Computed gap between filled and empty levels and maximum atomic spin moment of point defects in crystals that contain sulfur

Listed below are 6 point defects in crystals that contain sulfur. For each, the gap between filled and empty levels and maximum atomic spin moment were obtained by calculation with HSE06 in the unnamed code. The structures used here are those obtained earlier by relaxation with r2SCAN+rVV10.

```
crystal   crystal structure                      defect  gap between filled and empty levels (eV)  max. spin moment of an atom (μB)
HfS2              CdI2 type  Mn-doped, cell of 27 atoms                                     1.068                              3.49
PdGeS3                 C2/m  Bi-doped, cell of 30 atoms                                     0.739                              0.30
PtS2              CdI2 type  Bi-doped, cell of 27 atoms                                     0.590                              0.11
WMo3Te7S                 Cm  Bi-doped, cell of 48 atoms                                     0.394                              0.55
ZrS2              CdI2 type   W-doped, cell of 27 atoms                                     0.370                              1.20
SnS2              CdI2 type  Cr-doped, cell of 27 atoms                                     0.086                              3.01
```

Within this table, the maximum atomic spin moment and the gap between filled and empty levels show no clear relation. The largest gap between filled and empty levels in the table belongs to Mn-doped HfS2, with 1.068 eV, and the smallest to Cr-doped SnS2, with 0.086 eV.